### Table of minimum direct gap, density and mean nearest-neighbour distance for crystals of space group P4/mmm that contain bromine

For 10 crystals of space group P4/mmm that contain bromine, the minimum direct gap, density and mean nearest-neighbour distance were calculated with PBEsol using VASP. The values are given below. Unlike the other columns, the mean atomic mass is taken from the formula rather than from the calculations.

```
crystal      minimum direct gap (eV)  density (g/cm³)  mean atomic mass (u)  mean nearest-neighbour distance (Å)
Cs3RbIBrCl2                     4.12            3.472                 95.24                               3.5297
Cs3KIBrCl2                      4.08            3.324                 89.44                               3.4798
Cs3NaIBrCl2                     3.57            3.339                 87.43                               3.4020
Cs3LiIBrCl2                     3.44            3.311                 85.42                               3.3624
Na4BrCl3                        3.38            2.680                 34.78                               3.0271
Cs2CdPbBr6                      1.85            4.795                106.49                               3.0028
CsPbIBr2                        1.25            4.790                125.36                               3.2242
K2PdBr4                         1.18            3.610                 72.03                               2.7020
TlPbI2Br                        1.09            5.541                149.06                               3.2468
Cs2LiInBr6                      0.61            4.384                 86.70                               2.8552
```

Of all entries, Cs3RbIBrCl2 has the largest mean nearest-neighbour distance, at 3.5297 Å, while K2PdBr4 has the smallest mean nearest-neighbour distance, at 2.7020 Å. Mean nearest-neighbour distance and minimum direct gap follow each other loosely: the crystals with a larger mean nearest-neighbour distance are mostly those with a larger minimum direct gap. Exceptions exist, such as TlPbI2Br compared with Cs2CdPbBr6. The mean nearest-neighbour distance of TlPbI2Br (3.2468 Å) is larger than that of Cs2CdPbBr6 (3.0028 Å), but its minimum direct gap (1.09 eV) is smaller than 1.85 eV.